For 15 point defects in crystals that contain magnesium, the change in volume per atom, distance to the site's neighbours and density of states near the Fermi level were calculated with PBE, using VASP, and the results are collected in the table.

```json
[
  {"crystal": "Ca2LiMg", "crystal structure": "Heusler", "defect": "Sr-doped, cell of 32 atoms", "change in volume (%)": 1.1, "mean distance to neighbours (Å)": 3.5236, "DOS within 0.4 eV of the Fermi level (states/eV per atom)": 0.924},
  {"crystal": "Mg2Sc", "crystal structure": "I4_1/amd", "defect": "6.25% In", "change in volume (%)": -0.4, "mean distance to neighbours (Å)": 3.3259, "DOS within 0.4 eV of the Fermi level (states/eV per atom)": 0.890},
  {"crystal": "YMgTl", "crystal structure": "P-62m", "defect": "16.7% Al", "change in volume (%)": -1.0, "mean distance to neighbours (Å)": 3.2719, "DOS within 0.4 eV of the Fermi level (states/eV per atom)": 0.420},
  {"crystal": "MgCd", "crystal structure": "P3m1", "defect": "16.7% In, +1.5% biaxial strain in the (0001) plane", "change in volume (%)": 2.6, "mean distance to neighbours (Å)": 3.2568, "DOS within 0.4 eV of the Fermi level (states/eV per atom)": 0.392},
  {"crystal": "Ca2Mg3Si", "crystal structure": "R-3m", "defect": "Sb-doped, cell of 24 atoms", "change in volume (%)": 2.1, "mean distance to neighbours (Å)": 3.1492, "DOS within 0.4 eV of the Fermi level (states/eV per atom)": 0.614},
  {"crystal": "MgAg", "crystal structure": "P4/mmm", "defect": "Cd-doped, +1.5% biaxial strain in the (001) plane, cell of 32 atoms", "change in volume (%)": 0.5, "mean distance to neighbours (Å)": 3.1250, "DOS within 0.4 eV of the Fermi level (states/eV per atom)": 0.316},
  {"crystal": "Mg6HgSn", "crystal structure": "P4/mmm", "defect": "Zn-doped, cell of 32 atoms", "change in volume (%)": -1.2, "mean distance to neighbours (Å)": 3.0999, "DOS within 0.4 eV of the Fermi level (states/eV per atom)": 0.397},
  {"crystal": "Mg14ZnGa", "crystal structure": "Amm2", "defect": "Cu-doped, cell of 32 atoms", "change in volume (%)": -2.2, "mean distance to neighbours (Å)": 3.0345, "DOS within 0.4 eV of the Fermi level (states/eV per atom)": 0.393},
  {"crystal": "Mg4CdAg5", "crystal structure": "P4/mmm", "defect": "25% In", "change in volume (%)": 2.7, "mean distance to neighbours (Å)": 3.0129, "DOS within 0.4 eV of the Fermi level (states/eV per atom)": 0.267},
  {"crystal": "MgAg3", "crystal structure": "Cmmm", "defect": "In-doped, cell of 32 atoms", "change in volume (%)": 0.6, "mean distance to neighbours (Å)": 2.9851, "DOS within 0.4 eV of the Fermi level (states/eV per atom)": 0.282},
  {"crystal": "Mg3Pd3Sn2", "crystal structure": "Pmm2", "defect": "25% Al", "change in volume (%)": -2.5, "mean distance to neighbours (Å)": 2.8794, "DOS within 0.4 eV of the Fermi level (states/eV per atom)": 0.314},
  {"crystal": "Mg2Pb", "crystal structure": "antifluorite", "defect": "25% Al", "change in volume (%)": -2.8, "mean distance to neighbours (Å)": 2.8776, "DOS within 0.4 eV of the Fermi level (states/eV per atom)": 0.277},
  {"crystal": "MgPd3", "crystal structure": "I4/mmm", "defect": "16.7% Cd", "change in volume (%)": 4.1, "mean distance to neighbours (Å)": 2.8643, "DOS within 0.4 eV of the Fermi level (states/eV per atom)": 0.338},
  {"crystal": "MgIn3Pt2", "crystal structure": "R3m", "defect": "Cu-doped, cell of 24 atoms", "change in volume (%)": -0.4, "mean distance to neighbours (Å)": 2.7598, "DOS within 0.4 eV of the Fermi level (states/eV per atom)": 0.380},
  {"crystal": "MgAl2Cu", "crystal structure": "Cmcm", "defect": "12.5% Ni", "change in volume (%)": -0.6, "mean distance to neighbours (Å)": 2.5603, "DOS within 0.4 eV of the Fermi level (states/eV per atom)": 0.289}
]
```

The density of states near the Fermi level spans from 0.267 states/eV per atom for Mg4CdAg5 with 25% In to 0.924 states/eV per atom for Sr-doped Ca2LiMg. In most pairs of crystals, the one with the higher density of states near the Fermi level also has the larger distance to the site's neighbours. The density of states near the Fermi level of Cu-doped MgIn3Pt2 is higher than that of Mg4CdAg5 with 25% In, 0.380 states/eV per atom compared with 0.267 states/eV per atom, and still its distance to the site's neighbours is smaller: 2.7598 Å for Cu-doped MgIn3Pt2, 3.0129 Å for Mg4CdAg5 with 25% In.